## Calculated mean nearest-neighbour distance and density of states near the Fermi level for crystals that contain oxygen

Below you find the mean nearest-neighbour distance and density of states near the Fermi level of 17 crystals that contain oxygen. None of these values were measured. They were calculated with AM05 in SIESTA. Not every crystal here has been made. Some exist only on paper, and calculations of this kind cannot tell us which ones can be.

| crystal | structure | mean nearest-neighbour distance (Å) | DOS within 0.2 eV of the Fermi level (states/eV per atom) |
|---|---|---|---|
| HfWO4 | P4/mmm | 2.1353 | 0.71 |
| ZnCdSn2O4 | P4/mmm | 2.3893 | 0.17 |
| LaNiO3 | R-3c | 2.0235 | 0.45 |
| Ag2PdGeO4 | I-4m2 | 2.0388 | 0.35 |
| Cu2GeO4 | I-42m | 1.8416 | 0.46 |
| BaTaO3 | cubic perovskite | 2.2079 | 0.23 |
| SrAl2SnO6 | P4/mmm | 2.0032 | 0.27 |
| SrHfCuO4 | I4mm | 2.0544 | 0.10 |
| CuAuO2 | R-3m | 1.8978 | 0.48 |
| Sr2NbSnO6 | P4/mmm | 2.1894 | 0.41 |
| TiInBi2O6 | Amm2 | 2.0030 | 0.33 |
| BeNiO2 | P3m1 | 1.7129 | 0.27 |
| Pt2SeO | P4/mmm | 2.4514 | 0.62 |
| WGeO4 | Cmmm | 1.9327 | 0.29 |
| CoPtO2 | R-3m | 1.9141 | 0.21 |
| CuPbO2 | P4/mmm | 2.1326 | 0.38 |
| Sr2TaSnO6 | P4/mmm | 2.1796 | 0.07 |

The density of states near the Fermi level is highest for HfWO4. Its value is 0.71 states/eV per atom. The density of states near the Fermi level is lowest for Sr2TaSnO6. Its value is 0.07 states/eV per atom. The mean nearest-neighbour distance does not rise or fall in any clear way with the density of states near the Fermi level. For these crystals, the two seem unrelated.